A table of ionisation energy and band gap for films that contain silicon

The table below lists the ionisation energy and band gap of 17 films that contain silicon, all calculated with HSE06@PBE in GPAW. Before these calculations, the structures had been relaxed with another method, PBEsol.

```
crystal          crystal structure                     film  ionisation energy (eV)  band gap (eV)
SiGe(10-10)               wurtzite         13.6 Å, H-capped                    4.69          1.339
Si2Ge3Sn(100)                I-4m2          8.1 Å, H-capped                    4.70          1.490
Si5Sn(100)                   I-4m2          7.9 Å, H-capped                    4.83          1.500
SiGe2(11-20)                  P3m1          5.9 Å, H-capped                    5.05          2.138
Si5Ge(100)                   I-4m2          7.7 Å, H-capped                    5.07          1.878
Si4SbN3O2(110)                   –   9 Å, Sb at the surface                    5.33          1.199
NaSi2N3(110)                Cmc2_1                   14.3 Å                    5.34          4.327
MgSiP2(110)                  I-42d                   12.2 Å                    5.94          1.899
Si4AsN3O2(110)                   –   9 Å, As at the surface                    5.95          1.499
Mg2HgSi3N6(110)                  –  10 Å, Hg at the surface                    6.46          3.365
SiGeN2O(100)                  P2_1                   19.2 Å                    7.78          4.463
Y2Si2O7(010)                P2_1/c                   16.2 Å                    7.88          5.967
Lu2Si2O7(110)                 C2/m                   15.8 Å                    8.04          5.952
In2Si2O7(110)                 C2/m                   15.6 Å                    8.67          4.199
Al2SiGeO7(010)                  Cm                    7.9 Å                    8.77          4.734
MgSiO3(100)                   C2/m                   12.3 Å                    9.10          6.477
SnSiO4(010)                 P2_1/c                    4.6 Å                    9.32          3.736
```

The band gap is largest for MgSiO3(100) (6.477 eV) and smallest for Si4SbN3O2(110) (1.199 eV). Crystals with a higher ionisation energy tend to have a larger band gap as well, although the trend is not strict. One exception is worth pointing out: SnSiO4(010) has a higher ionisation energy than Y2Si2O7(010) (9.32 eV against 7.88 eV), but its band gap is smaller, 3.736 eV compared with 5.967 eV.